Computed volume per atom and density of states near the Fermi level of crystals of space group Imm2

Listed: 10 crystals of space group Imm2, with their volume per atom and density of states near the Fermi level from PBEsol calculations in the unnamed code. Unlike the other columns, the mean atomic mass is not a result of the calculations but of the formula.

| crystal | mean atomic mass (u) | volume per atom (Å³) | DOS within 0.2 eV of the Fermi level (states/eV per atom) |
|---|---|---|---|
| Fe3CoNi3 | 58 | 10.749 | 1.0 |
| Ga3Bi2P | 110 | 27.268 | 0.1 |
| TiWO4 | 49 | 16.045 | 0.3 |
| TaWC2 | 97 | 10.774 | 0.6 |
| PdPtW | 162 | 14.776 | 0.6 |
| GaB2PN2 | 25 | 14.245 | 0.1 |
| ZrNb2Ru2N5 | 55 | 10.302 | 0.5 |
| Ni4BiAs3 | 84 | 15.010 | 0.4 |
| In2BAs3 | 78 | 22.439 | 0.0 |
| KYCoO3 | 39 | 12.660 | 0.6 |

Of all entries, Ga3Bi2P has the largest volume per atom and ZrNb2Ru2N5 the smallest: 27.268 Å³ and 10.302 Å³. Volume per atom and density of states near the Fermi level mostly run opposite: a larger volume per atom usually means a lower density of states near the Fermi level. An exception: the volume per atom of TaWC2 is larger than that of ZrNb2Ru2N5 (10.774 Å³ against 10.302 Å³), but its density of states near the Fermi level is higher (0.6 states/eV per atom against 0.5 states/eV per atom).